## Crystals that contain strontium: density and volume per atom

Below are 10 crystals that contain strontium. The columns give their density and volume per atom. These values come from PET-OMat-S calculations in UPET. The mean atomic mass is a property of the formula. The calculations do not produce it. Whether each of these crystals can be made remains open. Such calculations do not answer it. Some exist only on paper.

\begin{tabular}{lrrr}
\hline
crystal & mean atomic mass (u) & density (g/cm³) & volume per atom (Å³) \\
\hline
SrF2 (Pnma) & 42 & 4.5 & 15.4 \\
Sr2MgWO6 (I4/m) & 48 & 6.2 & 12.9 \\
Sr2NiWO6 (I4/m) & 51 & 6.7 & 12.8 \\
SrHfC4 (C2/m) & 52 & 6.3 & 13.9 \\
Sr2NCl (R-3m) & 56 & 4.0 & 23.6 \\
SrLa2Sn3O9 (P-3m1) & 58 & 6.3 & 15.2 \\
Sr2SeS (R-3m) & 72 & 4.0 & 29.6 \\
Sr3SbN (Pm-3m) & 80 & 4.7 & 28.4 \\
SrZrSe3 (P6\_3/mmc) & 83 & 5.0 & 27.8 \\
SrHfSb2Se2 (P4mm) & 111 & 7.0 & 26.3 \\
\hline
\end{tabular}

The largest volume per atom belongs to Sr2SeS, with 29.6 Å³. The smallest belongs to Sr2NiWO6, with 12.8 Å³. The mean atomic mass mostly grows with the volume per atom. A few crystals may break this pattern. An exception: Sr2SeS has a volume per atom of 29.6 Å³, above the 26.3 Å³ of SrHfSb2Se2. Its mean atomic mass, 72 u, is lower than the 111 u of SrHfSb2Se2.